Calculated values of the work function, layer spacing and mean nearest-neighbour distance are reported here for 12 sheets that contain tungsten. All calculations were carried out in the unnamed code at the PBE+D3(BJ) level.

```
crystal        form  work function (eV)  layer spacing (Å)  mean nearest-neighbour distance (Å)
NbWSe4     3 layers               5.417             6.2490                                2.546
TaWS4      3 layers               5.854             5.9324                                2.423
WTe2       3 layers               4.342             6.8509                                2.747
ReW2MoS8   2 layers               4.082             6.0387                                2.402
NbWS4      2 layers               5.919             5.9118                                2.419
WMoTe4     2 layers               4.430             6.8229                                2.740
NbWMo2S8   2 layers               5.852             5.9055                                2.405
TaWSe4     2 layers               5.329             6.3305                                2.552
NbWTe4     2 layers               4.910             6.7322                                2.733
ReWSe4     2 layers               4.085             6.4441                                2.515
VWS4       2 layers               5.873             5.9143                                2.357
NbW2Se2S4  2 layers               5.609             6.0655                                2.444
```

Where the layer spacing is larger, the work function is mostly smaller. An exception is found in NbWTe4 and ReW2MoS8: the layer spacing of NbWTe4 is larger (6.7322 Å against 6.0387 Å), yet its work function is larger (4.910 eV against 4.082 eV).